This report covers 14 crystals of two elements. Their minimum direct gap and volume per atom were obtained from PBE calculations carried out with VASP 6.6.1. The mean atomic mass in the table is not a result of the calculations but follows directly from the formula. Measured volumes are usually slightly smaller than those from PBE, and measured densities correspondingly slightly higher.

```json
[
  {"crystal": "TlCl", "structure": "CsCl type", "minimum direct gap (eV)": 2.2, "volume per atom (Å³)": 29.58, "mean atomic mass (u)": 120},
  {"crystal": "Cs2Se", "structure": "P6_3/mmc", "minimum direct gap (eV)": 1.8, "volume per atom (Å³)": 43.80, "mean atomic mass (u)": 115},
  {"crystal": "BaC2", "structure": "I4/mmm", "minimum direct gap (eV)": 2.3, "volume per atom (Å³)": 23.54, "mean atomic mass (u)": 54},
  {"crystal": "GeS", "structure": "wurtzite", "minimum direct gap (eV)": 1.5, "volume per atom (Å³)": 25.75, "mean atomic mass (u)": 52},
  {"crystal": "LaF3", "structure": "Pnma", "minimum direct gap (eV)": 6.3, "volume per atom (Å³)": 14.64, "mean atomic mass (u)": 49},
  {"crystal": "CaCl2", "structure": "rutile", "minimum direct gap (eV)": 5.3, "volume per atom (Å³)": 29.17, "mean atomic mass (u)": 37},
  {"crystal": "GeO2", "structure": "C2", "minimum direct gap (eV)": 3.5, "volume per atom (Å³)": 20.11, "mean atomic mass (u)": 35},
  {"crystal": "GeO2", "structure": "C2/c", "minimum direct gap (eV)": 3.4, "volume per atom (Å³)": 16.61, "mean atomic mass (u)": 35},
  {"crystal": "TiO2", "structure": "P6_422", "minimum direct gap (eV)": 3.4, "volume per atom (Å³)": 20.22, "mean atomic mass (u)": 27},
  {"crystal": "CaF2", "structure": "Pnma", "minimum direct gap (eV)": 7.4, "volume per atom (Å³)": 12.93, "mean atomic mass (u)": 26},
  {"crystal": "ScF3", "structure": "Pnma", "minimum direct gap (eV)": 5.7, "volume per atom (Å³)": 11.40, "mean atomic mass (u)": 25},
  {"crystal": "MgO", "structure": "wurtzite", "minimum direct gap (eV)": 3.4, "volume per atom (Å³)": 12.14, "mean atomic mass (u)": 20},
  {"crystal": "SiO2", "structure": "P2_13", "minimum direct gap (eV)": 5.6, "volume per atom (Å³)": 15.79, "mean atomic mass (u)": 20},
  {"crystal": "CaH2", "structure": "Pnma", "minimum direct gap (eV)": 3.7, "volume per atom (Å³)": 11.90, "mean atomic mass (u)": 14}
]
```

In the volume per atom column the two ends are Cs2Se and ScF3: Cs2Se has the largest volume per atom with 43.80 Å³, and ScF3 the smallest volume per atom with 11.40 Å³. There is a tendency in the table: a higher mean atomic mass mostly comes with a larger volume per atom. The tendency does not hold for LaF3 and TiO2. The mean atomic mass of LaF3 is higher, 49 u compared with 27 u, but its volume per atom, 14.64 Å³, is smaller than that of TiO2, 20.22 Å³. A further exception is BaC2 compared with CaCl2: BaC2 has the higher mean atomic mass (54 u against 37 u), yet its volume per atom is smaller (23.54 Å³ against 29.17 Å³). Averaged over the 3 crystals that contain fluorine, the volume per atom is 12.99 Å³. For the remaining crystals the average is 22.60 Å³.